Computed mean nearest-neighbour distance, bulk modulus and elastic constant C33 for a set of crystals of space group P-3m1

Each row of the table corresponds to one of 15 crystals of space group P-3m1 and gives its mean nearest-neighbour distance, bulk modulus and elastic constant C33. The values were calculated with PBE+D3(BJ) using VASP.

```
crystal   mean nearest-neighbour distance (Å)  bulk modulus (GPa)  C33 (GPa)
Hf3Se2S4                                2.565                38.1         45
SbTe                                    3.021                44.2         60
Hf2Se3S                                 2.623                37.1         45
ZrSnSe4                                 2.706                35.1         39
Al2S3                                   2.356                46.9         47
PtSn2S6                                 2.517                42.1         30
Hf2TiSe6                                2.628                37.7         50
Sn3PbI8                                 3.193                14.1         19
ReTeS                                   2.503                55.4         75
HfSnTe4                                 2.912                31.1         39
Sc2Zn2S5                                2.494                56.1         80
HfSnSe4                                 2.695                35.1         39
CdH2O2                                  1.247                48.9         57
Ga2S3                                   2.402                45.6         45
GaInSe2                                 2.572                28.1         36
```

Looking at the bulk modulus and the elastic constant C33 side by side, the two tend to increase together: a higher bulk modulus mostly comes with a higher elastic constant C33. One departure from this trend is PtSn2S6: its bulk modulus of 42.1 GPa is higher than that of Hf2Se3S (37.1 GPa), yet its elastic constant C33, 30 GPa, is lower than the 45 GPa of Hf2Se3S. The mean bulk modulus is 31.5 GPa among the 5 crystals that contain tin and 43.8 GPa among the rest.